Crystals of three elements, calculated density, formation energy and mean nearest-neighbour distance

This table contains 18 crystals of three elements and their density, formation energy and mean nearest-neighbour distance, each calculated with PBE in GPAW 26.7.0.

| crystal | structure | density (g/cm³) | formation energy (eV/atom) | mean nearest-neighbour distance (Å) |
|---|---|---|---|---|
| Rb2SnBr6 | Fm-3m | 3.8 | -1.321 | 2.924 |
| ZnTl2I4 | P2_1 | 5.4 | -0.767 | 2.890 |
| Hf3GeSn2 | P-6m2 | 10.0 | -0.170 | 2.847 |
| GaInBi2 | P3m1 | 6.8 | 0.021 | 2.836 |
| Mg3CdTe4 | Cm | 4.2 | -0.773 | 2.821 |
| TiAl2Ag | P3m1 | 5.2 | -0.045 | 2.817 |
| CdCo2Hg | Heusler | 11.5 | 0.487 | 2.721 |
| AlGa3Co4 | Im-3m | 8.2 | -0.334 | 2.496 |
| Nb4Ir3P8 | P-4m2 | 8.6 | -0.492 | 2.484 |
| Al2GaP3 | Cm | 2.8 | -0.561 | 2.387 |
| Ru2AsP | Pmc2_1 | 8.7 | -0.389 | 2.330 |
| ZrNbC2 | R-3m | 7.2 | -0.815 | 2.274 |
| Ti2WC3 | I4/mmm | 8.5 | -0.622 | 2.151 |
| HfPbO4 | Cmmm | 9.1 | -2.125 | 2.121 |
| ZrFeO3 | R3c | 5.5 | -2.340 | 2.070 |
| ZnRuB4 | Pmm2 | 6.3 | 0.194 | 1.896 |
| SiGeO4 | Cmmm | 5.1 | -2.041 | 1.829 |
| InBN2 | R3m | 6.0 | 0.209 | 1.711 |

Sorting by the mean nearest-neighbour distance does not bring the formation energy into any recognizable order. At 2.924 Å, the mean nearest-neighbour distance of Rb2SnBr6 is the largest in the set. That of InBN2, 1.711 Å, is the smallest.